Calculated values of densities of states near the Fermi level for crystals that contain niobium

Calculations with SCAN in VASP were carried out for 15 crystals that contain niobium. The resulting densities of states near the Fermi level are summarized in the table. The crystal structures had previously been relaxed with PBEsol. It should be kept in mind that the mean atomic mass follows from the formula and is not a calculated result.

| crystal | structure | mean atomic mass (u) | DOS within 0.2 eV of the Fermi level (states/eV per atom) |
|---|---|---|---|
| TaNbCo4 | F-43m | 84.9 | 0.749 |
| NbB2 | P6/mmm | 38.2 | 0.316 |
| NbNiSi2 | Pmmm | 51.9 | 0.462 |
| NbMnSi | P-62m | 58.6 | 0.858 |
| ZrNbO4 | P-4m2 | 41.4 | 0.650 |
| Sr2ZrNbO6 | P4/mmm | 45.5 | 0.221 |
| TaNbN2 | P3m1 | 75.5 | 0.230 |
| NbMoN2 | P-6m2 | 54.2 | 0.361 |
| HfNbPb2O6 | P4/mmm | 78.2 | 0.378 |
| TaNbS5 | I4mm | 62.0 | 0.410 |
| Ti2NbC2N | I4mm | 37.8 | 0.332 |
| Hf2NbO6 | P-3m1 | 60.7 | 0.681 |
| TiNbN2 | P4/mmm | 42.2 | 0.419 |
| Zr3NbN4 | Pm-3m | 52.8 | 0.391 |
| HfTaNbC3 | I4mm | 81.4 | 0.296 |

The density of states near the Fermi level is highest for NbMnSi (0.858 states/eV per atom) and lowest for Sr2ZrNbO6 (0.221 states/eV per atom). A clear correlation between mean atomic mass and density of states near the Fermi level is not found in the present data.